**Table of volume per atom, density and density of states near the Fermi level for crystals that contain hafnium**

We calculated the volume per atom, density and density of states near the Fermi level of 14 crystals that contain hafnium with r2SCAN+rVV10. The calculations were run in VASP, and the results are collected in the table below.

| crystal | volume per atom (Å³) | density (g/cm³) | DOS within 0.2 eV of the Fermi level (states/eV per atom) |
|---|---|---|---|
| HfRu (CsCl type) | 16.7 | 13.9 | 0.18 |
| Hf2Ag (I4/mmm) | 20.2 | 12.8 | 0.35 |
| ZrHf (Cmmm) | 22.3 | 10.0 | 1.50 |
| ZrHfCN (P3m1) | 12.2 | 10.0 | 0.28 |
| Hf2TaNiSi4 (Pm) | 15.3 | 9.6 | 0.40 |
| HfSnPbC (R3m) | 23.1 | 9.3 | 0.25 |
| ZrHf3Al2C2 (P3m1) | 16.6 | 8.8 | 0.29 |
| HfSiTe (P4/nmm) | 22.1 | 8.4 | 0.21 |
| Sr2HfTaO6 (P4/mmm) | 13.4 | 7.8 | 0.23 |
| HfTe2 (P6_3/mmc) | 31.0 | 7.7 | 0.17 |
| HfMoTe2S2 (P-6m2) | 22.4 | 7.3 | 0.55 |
| HfSnTe2Se2 (Pm) | 29.7 | 6.6 | 0.18 |
| Zr2HfTiSi4 (Pmm2) | 17.1 | 6.3 | 0.39 |
| HfSi4Ge2C3 (Imm2) | 14.5 | 5.4 | 0.22 |

No clear connection between the density and the density of states near the Fermi level can be seen in these data. The density of states near the Fermi level ranges from 0.17 states/eV per atom for HfTe2 to 1.50 states/eV per atom for ZrHf. For the 4 crystals that contain zirconium, the mean density of states near the Fermi level comes to 0.61 states/eV per atom. The remaining crystals give a mean of 0.27 states/eV per atom.